Crystals that contain selenium: mean nearest-neighbour distance and band gap

In this exercise we examine 13 crystals that contain selenium. The table reports their mean nearest-neighbour distance and band gap, each calculated with PBEsol+D3(BJ) as implemented in GPAW.

<table>
<tr><th>crystal</th><th>structure</th><th>mean nearest-neighbour distance (Å)</th><th>band gap (eV)</th></tr>
<tr><td>MgZn2SeS2</td><td>P3m1</td><td>2.334</td><td>1.8</td></tr>
<tr><td>Zn3HgSe4</td><td>P3m1</td><td>2.439</td><td>0.3</td></tr>
<tr><td>GaSe</td><td>R3m</td><td>2.439</td><td>0.8</td></tr>
<tr><td>GaSe</td><td>P6_3mc</td><td>2.439</td><td>0.8</td></tr>
<tr><td>Zn2TeSe</td><td>R3m</td><td>2.458</td><td>0.6</td></tr>
<tr><td>MgSe</td><td>zinc blende</td><td>2.544</td><td>2.7</td></tr>
<tr><td>Zn2HgTe2Se</td><td>I-4m2</td><td>2.556</td><td>0.3</td></tr>
<tr><td>ZnSe</td><td>rock salt</td><td>2.601</td><td>0.0</td></tr>
<tr><td>Mg2SeS</td><td>R-3m</td><td>2.606</td><td>2.0</td></tr>
<tr><td>Mg2HgTe2Se</td><td>I-4m2</td><td>2.662</td><td>0.9</td></tr>
<tr><td>Cd3Te2Se</td><td>P3m1</td><td>2.684</td><td>0.3</td></tr>
<tr><td>Mg2Cd4Te5Se</td><td>Pmm2</td><td>2.720</td><td>1.2</td></tr>
<tr><td>CdSnSe2</td><td>P4/mmm</td><td>2.851</td><td>0.0</td></tr>
</table>

The mean nearest-neighbour distance is largest for CdSnSe2, which reaches 2.851 Å, and smallest for MgZn2SeS2, which has 2.334 Å. No clear tendency links the band gap with the mean nearest-neighbour distance in this set of crystals.

Measured band gaps are usually larger than those calculated with PBEsol+D3(BJ).